Table of maximum shift of a host atom, outward shift of the neighbours and defect formation energy: point defects in crystals that contain platinum

Calculated with PET-OMAD-S in UPET: maximum shift of a host atom, outward shift of the neighbours and defect formation energy of 10 point defects in crystals that contain platinum.

```
crystal,crystal structure,defect,max. shift of a host atom (Å),mean outward shift of neighbours (Å),defect formation energy (eV)
Pt2TeS,–,"Te vacancy, sheet, cell of 35 atoms",0.678,-0.129,1.15
Pt2Si3,P6_3/mmc,"Si-on-Pt antisite, cell of 30 atoms",0.308,0.048,2.81
Li4Pd3Pt3B2,P2_1,"Li-on-Pt antisite (site 1 of 3), cell of 24 atoms",0.278,0.225,0.39
Al4CuPt,I422,"Cu-on-Al antisite, cell of 24 atoms",0.193,-0.027,0.58
Pd3PtSiGe3,Pm,"Si vacancy, cell of 31 atoms",0.159,0.088,1.53
Pd5PtSi3,Amm2,"Pd vacancy (site 3 of 3), cell of 26 atoms",0.139,0.000,1.43
TiPt,Pmma,"Pt-on-Ti antisite, cell of 32 atoms",0.110,-0.017,2.24
AuPt,R-3m,"Au vacancy, cell of 31 atoms",0.076,-0.056,0.68
Pt5Rh3,I4/mmm,"Pt vacancy (next to 6 Pt and 6 Rh), cell of 31 atoms",0.074,-0.053,1.49
Ti2NiPtSi2,Pmn2_1,"Pt-on-Ti antisite (11-fold site), cell of 24 atoms",0.061,0.003,1.50
```

No clear link between outward shift of the neighbours and defect formation energy appears here. Averaged over the 3 crystals that contain palladium, the outward shift of the neighbours comes to 0.104 Å. Over the others it comes to -0.033 Å. Of all entries, the Li-on-Pt antisite in Li4Pd3Pt3B2 shows the largest outward shift of the neighbours (0.225 Å) and the Te vacancy in Pt2TeS the smallest (-0.129 Å).

Energies are for neutral defects, with atoms taken from or given to the pure elements.